### On the effective hole mass and minimum direct gap of crystals of four elements

The table below lists the effective hole mass and minimum direct gap of 17 crystals of four elements, which I calculated with PBEsol+D3 in SIESTA. I should add that the structures themselves were relaxed earlier with PBEsol, not with the method used for these values. One column differs from the others: the mean atomic mass is given by the formula, not by the calculations.

| crystal | structure | mean atomic mass (u) | hole mass (mₑ) | minimum direct gap (eV) |
|---|---|---|---|---|
| CsRbPb2I6 | Pmn2_1 | 139 | 0.77 | 2.42 |
| MgZn2Cd3Te6 | P3m1 | 105 | 0.27 | 1.00 |
| MgCdHgSe3 | P3m1 | 96 | 0.13 | 0.38 |
| Al3Ga2Sb4As | R3m | 78 | 0.11 | 0.33 |
| AlGaInAs3 | Cm | 73 | 0.11 | 0.67 |
| Al3In3As4P2 | Cm | 66 | 0.18 | 1.04 |
| AlGa5As4P2 | R3 | 61 | 0.18 | 0.91 |
| Al3In3As2P4 | Cm | 58 | 0.26 | 1.45 |
| Zn6Cd2SeS7 | P3m1 | 58 | 0.54 | 1.42 |
| Al3SbAsP | Imm2 | 51 | 0.24 | 1.14 |
| LaAl2BiO6 | P4_2/mcm | 50 | 1.16 | 2.93 |
| LiGa2AgS4 | I-42m | 48 | 0.82 | 1.58 |
| Al2GaAsP2 | Cm | 43 | 0.26 | 1.60 |
| B3SbAsP | Imm2 | 43 | 0.24 | 0.51 |
| Mg2ZnCdO4 | Pm | 36 | 0.81 | 1.18 |
| Al2GaP2N | Cm | 33 | 0.47 | 0.36 |
| MgZnSiO4 | I2_12_12_1 | 26 | 3.17 | 3.55 |

On the whole, crystals with a larger effective hole mass also have a larger minimum direct gap, though the rule is not strict. Compare Al2GaP2N and Al3In3As4P2. The effective hole mass is 0.47 mₑ for Al2GaP2N and 0.18 mₑ for Al3In3As4P2, the minimum direct gap 0.36 eV and 1.04 eV. Here the crystal with the larger effective hole mass has the smaller minimum direct gap, contrary to the trend.

Another exception I want to point out is Mg2ZnCdO4 against Al2GaAsP2: Mg2ZnCdO4 has the larger effective hole mass (0.81 mₑ versus 0.26 mₑ), but its minimum direct gap of 1.18 eV is smaller than the 1.60 eV of Al2GaAsP2. I find the largest minimum direct gap for MgZnSiO4, at 3.55 eV, and the smallest for Al3Ga2Sb4As, at 0.33 eV.